**Calculated electron affinity and band gap of films that contain aluminium**

The table lists the electron affinity and band gap of 9 films that contain aluminium, as calculated with AM05 in SIESTA. The crystal structures had been relaxed with PBEsol before these calculations.

| crystal | crystal structure | film | electron affinity (eV) | band gap (eV) |
|---|---|---|---|---|
| LiAlH4(110) | P-43m | 11.3 Å | 3.19 | 3.683 |
| TaAlO4(010) | Pbcn | 11.3 Å | 3.67 | 3.234 |
| AlSb(10-10) | wurtzite | 15.0 Å | 3.61 | 1.022 |
| AlGaIn3P5(010) | Cm | 4.0 Å | 3.49 | 1.943 |
| Ga3AlN4(11-20) | P3m1 | 7.9 Å | 3.61 | 2.036 |
| AlP(10-10) | wurtzite | 6.7 Å | 3.77 | 1.780 |
| Al2GaIn2As5(11-20) | R3m | 4.1 Å | 3.43 | 1.778 |
| AlWN2(11-20) | P3m1 | 5.9 Å | 3.38 | 0.339 |
| Al2O3(11-20) | R3m | 4.5 Å | 3.54 | 2.867 |

Among the listed crystals, the band gap is largest for LiAlH4(110), at 3.683 eV, and smallest for AlWN2(11-20), at 0.339 eV. In this table, electron affinity and band gap do not appear to be related in any clear way.